For this exercise I calculated the density, formation energy and mean nearest-neighbour distance of 11 crystals that contain nitrogen with PBEsol, running VASP, and collected the results in the table below. Unlike the other columns, the mean atomic mass needs no calculation beyond the formula.

| crystal | density (g/cm³) | formation energy (eV/atom) | mean nearest-neighbour distance (Å) | mean atomic mass (u) |
|---|---|---|---|---|
| RbInH8N4 (P4/n) | 2.81 | −0.351 | 1.24 | 19 |
| Sc3AlInN5 (I4mm) | 5.22 | −1.400 | 2.13 | 35 |
| Ga4InBN6 (Cm) | 6.13 | −0.442 | 1.83 | 41 |
| AlB3Sb2N2 (Cm) | 5.32 | 0.085 | 1.78 | 41 |
| Zr2TiN3 (Immm) | 6.82 | −1.912 | 2.20 | 45 |
| HfTi2Nb2C2N3 (Imm2) | 8.33 | −1.326 | 2.17 | 53 |
| Ga5As2P2N (R3m) | 4.94 | −0.229 | 2.26 | 57 |
| TaMo5N6 (C2/m) | 10.36 | −0.726 | 2.16 | 62 |
| ZrHfW2N4O4 (Cm) | 7.62 | −1.777 | 1.94 | 63 |
| In4AsN3 (P-43m) | 6.57 | 0.110 | 2.25 | 72 |
| In6Sb5N (Pm) | 5.93 | 0.070 | 2.59 | 109 |

- Of all entries, In6Sb5N has the largest mean nearest-neighbour distance, at 2.59 Å, and RbInH8N4 the smallest, at 1.24 Å.
- Crystals with a higher mean atomic mass mostly have a larger mean nearest-neighbour distance as well.
- There are exceptions, such as ZrHfW2N4O4 and Zr2TiN3: ZrHfW2N4O4 has the higher mean atomic mass (63 u against 45 u), yet its mean nearest-neighbour distance is smaller (1.94 Å against 2.20 Å).